# Calculated density and lattice parameter a for crystals of space group Im-3m

In this example, the unnamed code and r2SCAN were used to calculate the density and lattice parameter a for 10 crystals of space group Im-3m, and the results are collected in the table below. Strictly speaking, the mean atomic mass is not a result of these calculations but a value that follows from the formula.

```
crystal	density (g/cm³)	mean atomic mass (u)	a (Å)
Au5W3	18.957	192.05	6.46
Ti3W5	13.959	132.85	6.32
Sc4Co7Ge6	7.239	60.48	7.78
Ta3In5	11.557	139.62	6.85
V7Ru	7.210	57.21	5.95
Y3ScCu4	5.921	70.73	6.82
Zr4Co7Ge6	8.407	71.37	7.83
Li4Mg3Hg	3.294	37.66	6.72
K3W4O12	7.359	54.98	7.78
La3LuAl4O12	6.992	44.58	7.51
```

Among these crystals, Au5W3 has the highest density (18.957 g/cm³). The lowest value, 3.294 g/cm³, is found for Li4Mg3Hg. Next, compare density and mean atomic mass. In this table, a higher density usually goes along with a higher mean atomic mass.

Not every pair follows it. Compare K3W4O12 and Y3ScCu4: the density of K3W4O12 is 7.359 g/cm³, that of Y3ScCu4 is 5.921 g/cm³, but for the mean atomic mass we find 54.98 u for K3W4O12 and 70.73 u for Y3ScCu4, so the mean atomic mass of K3W4O12 is lower. Although the atoms of Y3ScCu4 are heavier than those of K3W4O12, they take up more room (19.838 Å³ against 12.405 Å³ per atom). Density is mean atomic mass over volume per atom, and here the larger volume outweighs the larger mass, so Y3ScCu4 is less dense. The 3 crystals that contain tungsten have a mean density of 13.425 g/cm³. For the others, the mean is 7.231 g/cm³.